The table below lists the transverse speed of sound, longitudinal speed of sound and mean nearest-neighbour distance of 11 crystals that contain iridium, all calculated with SevenNet-0 in SevenNet.

| crystal | structure | transverse speed of sound (km/s) | longitudinal speed of sound (km/s) | mean nearest-neighbour distance (Å) |
|---|---|---|---|---|
| MnIr | P4/mmm | 2.3 | 4.54 | 2.63 |
| Cu3Ir | R-3m | 1.9 | 4.31 | 2.60 |
| Co2RhIr | R-3m | 2.2 | 4.96 | 2.57 |
| V5Ir | Cmmm | 2.3 | 5.81 | 2.56 |
| LiIr2Si | Heusler | 2.1 | 4.71 | 2.52 |
| Ni3Ir | R-3m | 2.4 | 5.25 | 2.51 |
| NiPtIr2Si4 | Pm | 1.9 | 4.42 | 2.40 |
| CoIrSi2 | Pmn2_1 | 2.3 | 4.98 | 2.36 |
| Ni3IrSi8 | Cmmm | 1.4 | 5.25 | 2.35 |
| TiIr2RuO8 | Cmm2 | 2.8 | 6.22 | 1.97 |
| IrRuO4 | Cmmm | 2.5 | 5.99 | 1.97 |

Where the mean nearest-neighbour distance is larger, the longitudinal speed of sound is mostly lower, though not in every case. Compare Co2RhIr and NiPtIr2Si4. Although Co2RhIr has the larger mean nearest-neighbour distance (2.57 Å, with 2.40 Å for NiPtIr2Si4), its longitudinal speed of sound is higher, at 4.96 km/s against 4.42 km/s.